Each row holds one of 12 calcium vacancies, together with its outward shift of the neighbours, defect formation energy and maximum shift of a host atom. The values come from PBE calculations run in the unnamed plane-wave code.

```
crystal     crystal structure                                                                 defect  mean outward shift of neighbours (Å)  defect formation energy (eV)  max. shift of a host atom (Å)
CaF2                 fluorite                                           Ca vacancy, cell of 23 atoms                                 0.167                        13.570                            0.2
Ca3PbF8                P4/mmm                             Ca vacancy (site 2 of 2), cell of 23 atoms                                 0.183                        10.949                            0.7
CaCrO4               I4_1/amd                                           Ca vacancy, cell of 35 atoms                                 0.058                        10.857                            0.1
CaClF                P6_3/mmc                                           Ca vacancy, cell of 23 atoms                                 0.348                        10.717                            0.3
CsCaCl3                  Cmmm  Ca vacancy, −1.5% biaxial strain in the (110) plane, cell of 29 atoms                                 0.034                         9.712                            0.2
Ca3BAsO3             P6_3/mmc                             Ca vacancy (6-fold site), cell of 47 atoms                                 0.127                         5.179                            0.2
CaMgHf2P4              P4/mmm                                           Ca vacancy, cell of 31 atoms                                -0.145                         4.234                            0.2
Ca4LiGaAs4                 Cm                             Ca vacancy (6-fold site), cell of 29 atoms                                 0.064                         4.234                            0.3
Ca3Al2Ge2                Immm                            Ca vacancy (12-fold site), cell of 34 atoms                                -0.010                         2.631                            0.1
CaTe                rock salt                                           Ca vacancy, cell of 31 atoms                                 0.038                         1.912                            0.0
CaCu5                  P6/mmm                                           Ca vacancy, cell of 35 atoms                                -0.046                         1.718                            0.2
CaLaSn               P6_3/mmc                                           Ca vacancy, cell of 35 atoms                                -0.192                         0.818                            0.4
```

Sorting by defect formation energy brings out a trend: the outward shift of the neighbours is mostly larger where the defect formation energy is higher, even if not in every case. Against this tendency, the Ca vacancy in CsCaCl3 has a higher defect formation energy than the Ca vacancy in Ca4LiGaAs4 (9.712 eV against 4.234 eV) but a smaller outward shift of the neighbours (0.034 Å against 0.064 Å).

Neutral defects only are considered here. Their energies count atoms as exchanged with the pure elements.